### Table of Young's modulus and lattice parameter a for crystals of space group P-43m that contain selenium

Calculated values of Young's modulus and lattice parameter a for 13 crystals of space group P-43m that contain selenium follow. All runs used PBEsol in VASP.

```
crystal   Young's modulus (GPa)  a (Å)
Zn3HgSe4                     63   5.76
Mg4Te3Se                     33   6.31
Hg4Se3S                      40   6.08
Hg4TeSe3                     37   6.24
ZnBe3Se4                    112   5.26
Rb4ZrSe4                     19   6.92
Mn3BeSe4                     47   5.65
Be4Se3O                     161   4.81
Mg4Se3S                      43   5.86
Zn4Te3Se                     64   5.96
Zn3CdSe4                     63   5.75
K4TiSe4                      23   6.60
Rb4HfSe4                     19   6.91
```

The Young's modulus averages 107 GPa over the 3 crystals that contain beryllium and 40 GPa over all others. Crystals with a higher Young's modulus mostly have a smaller lattice parameter a. Compare Zn4Te3Se and Mn3BeSe4: the Young's modulus is 64 GPa against 47 GPa, the lattice parameter a 5.96 Å against 5.65 Å, so Zn4Te3Se combines a higher Young's modulus with a lattice parameter a that is larger.